# Elastic constant C12 and Young's modulus across a set of crystals of four elements

In the following table, 14 crystals of four elements are compared by their elastic constant C12 and Young's modulus. These values come from calculations with MACE-MPA-0+D3(BJ) in MACE 0.3.16.

```
crystal      structure  C12 (GPa)  Young's modulus (GPa)
ScAlGaN3          P3m1      156.8                 315.32
Y2Sc2InN5         I4mm       85.4                 310.75
ScTaSi2O8        I-4m2       83.5                 256.84
Al4GaInN6         P3m1      121.4                 223.89
HfTiGe2O8          I-4      157.2                 216.68
Ce2AlGaO6          R-3      144.0                 204.80
AlGaAu2O4         R-3m      104.0                 164.50
ScAgPt3O8          R3m      143.5                  85.18
Hf2TiSe3S3        P3m1       24.8                  60.10
SrSc2B2O7          R32       50.0                  48.79
Zn3Cd2HgSe6       P3m1       44.6                  42.94
Y2GaInSe6        P-6m2       65.0                  33.11
NaLiIn2Se4         I-4       26.7                  27.47
Cs2HgS2O6         R-3m       58.9                  20.36
```

HfTiGe2O8 has the highest elastic constant C12 in the table (157.2 GPa), while the lowest elastic constant C12 belongs to Hf2TiSe3S3 (24.8 GPa). The Young's modulus and the elastic constant C12 seem to follow each other: in most cases, a crystal with a higher Young's modulus also has a higher elastic constant C12. An exception is Y2Sc2InN5: its Young's modulus is higher than that of Ce2AlGaO6 (310.75 GPa against 204.80 GPa), yet its elastic constant C12 is lower (85.4 GPa against 144.0 GPa). Likewise, ScTaSi2O8 does not follow the pattern when it is compared with ScAgPt3O8. With 256.84 GPa for ScTaSi2O8 and 85.18 GPa for ScAgPt3O8, ScTaSi2O8 has the higher Young's modulus, but its elastic constant C12 is lower (83.5 GPa against 143.5 GPa). ScAlGaN3 and Y2Sc2InN5 are almost equal in Young's modulus, at 315.32 GPa and 310.75 GPa, yet they differ clearly in elastic constant C12, which is 156.8 GPa for ScAlGaN3 and 85.4 GPa for Y2Sc2InN5.

Calculations of this kind say nothing about whether all of these crystals can be made, and a few of them are known only on paper.